## Crystals that contain germanium, band gaps

I ran PBE calculations in Quantum ESPRESSO on 12 crystals that contain germanium to get their band gaps. The table gives the results. Before these calculations I relaxed the structures with rev-vdW-DF2. The column with mean atomic mass is taken from the formula, not from any calculation.

| crystal | structure | mean atomic mass (u) | band gap (eV) |
|---|---|---|---|
| GeBi2Sb2I2 | R-3m | 141 | 0.3 |
| GeBi2As2I2 | R-3m | 128 | 0.2 |
| Ge4TeSe2S | Pm | 76 | 0.5 |
| GeSe | Pnma | 76 | 0.6 |
| GeSnO2 | Cm | 56 | 1.5 |
| GeSnO2 | Cmc2_1 | 56 | 1.5 |
| WGeO4 | P4/mmm | 53 | 0.0 |
| Ge2SeS3 | P3m1 | 53 | 0.0 |
| ZrGeO4 | P-4m2 | 38 | 1.0 |
| TiGeO4 | P-4m2 | 31 | 2.0 |
| SiGeO4 | P-4m2 | 27 | 2.9 |
| Si6GeC5 | P3m1 | 25 | 0.0 |

The 6 crystals that contain oxygen have a mean band gap of 1.5 eV, the others one of 0.3 eV. As far as I can tell, the mean atomic mass and the band gap vary independently in this table.

Calculations like these do not show whether all of these crystals can be made, and some of them exist only on paper.